Computed volume per atom and density of states near the Fermi level of crystals of space group P3m1

Here I collect 17 crystals of space group P3m1 and give their volume per atom and density of states near the Fermi level, each calculated with rev-vdW-DF2 using VASP.

\begin{tabular}{lrr}
\hline
crystal & volume per atom (Å³) & DOS within 0.2 eV of the Fermi level (states/eV per atom) \\
\hline
Al2CuGeS5 & 17.55 & 0.4 \\
TiWTeS3 & 20.11 & 0.6 \\
VCrSe2S2 & 17.81 & 0.4 \\
InGe2SbTe5 & 29.58 & 0.3 \\
Zr2TeS3 & 24.11 & 0.5 \\
InGe2BiTe5 & 30.18 & 0.3 \\
CdSiAsF & 20.49 & 0.3 \\
HfWTe4 & 27.59 & 0.3 \\
HfNbSnSe6 & 24.24 & 0.3 \\
SiSbI & 28.93 & 0.5 \\
Nb2Mo2CN3 & 10.57 & 0.3 \\
PtMoTeSe3 & 22.20 & 0.6 \\
WSn2Se4S2 & 23.22 & 0.2 \\
Re2Te3S & 23.06 & 1.0 \\
MoSnTe3S & 26.25 & 0.4 \\
Si5GeC4 & 12.58 & 0.2 \\
VGeSnC & 17.91 & 0.6 \\
\hline
\end{tabular}

In this table I see no clear relation between the density of states near the Fermi level and the volume per atom. The 3 crystals that contain carbon have a mean volume per atom of 13.69 Å³, the others one of 23.95 Å³. The volume per atom ranges from 10.57 Å³ for Nb2Mo2CN3 to 30.18 Å³ for InGe2BiTe5.